For 12 crystals of four elements, the Young's modulus and bulk modulus were calculated with MACE-MPA-0 using MACE and are given below.

| crystal | structure | Young's modulus (GPa) | bulk modulus (GPa) |
|---|---|---|---|
| Mg2Zn2CdO5 | Cm | 97.31 | 107.88 |
| Ga4GeSb2Te | I-42m | 60.56 | 47.83 |
| ErScP2O8 | I-4m2 | 171.04 | 139.99 |
| BaSr2Ca3Hg4 | Pm | 28.25 | 24.72 |
| Li2Ta2PbO7 | I4/mmm | 172.82 | 114.14 |
| LiMgPdSn | F-43m | 85.87 | 71.55 |
| Zr2Nb3Si2N3 | Cm | 153.49 | 170.01 |
| K2NbBiO6 | Fm-3m | 206.53 | 122.14 |
| Hf2Si3GeN8 | Pm | 120.07 | 152.89 |
| La6In8ICl | I4/m | 72.55 | 52.20 |
| Ti2Ta2CN | Pm | 237.77 | 214.20 |
| Mn2Al2GaGe | P4mm | 118.41 | 95.49 |

Crystals with a higher Young's modulus tend to have a higher bulk modulus as well. Li2Ta2PbO7 departs from this trend: its Young's modulus of 172.82 GPa exceeds the 120.07 GPa of Hf2Si3GeN8, yet its bulk modulus of 114.14 GPa is lower than the 152.89 GPa of Hf2Si3GeN8.

The Young's modulus spans from 28.25 GPa for BaSr2Ca3Hg4 to 237.77 GPa for Ti2Ta2CN. A mean Young's modulus of 170.44 GPa is found for the 3 crystals that contain nitrogen, against 112.59 GPa for all others.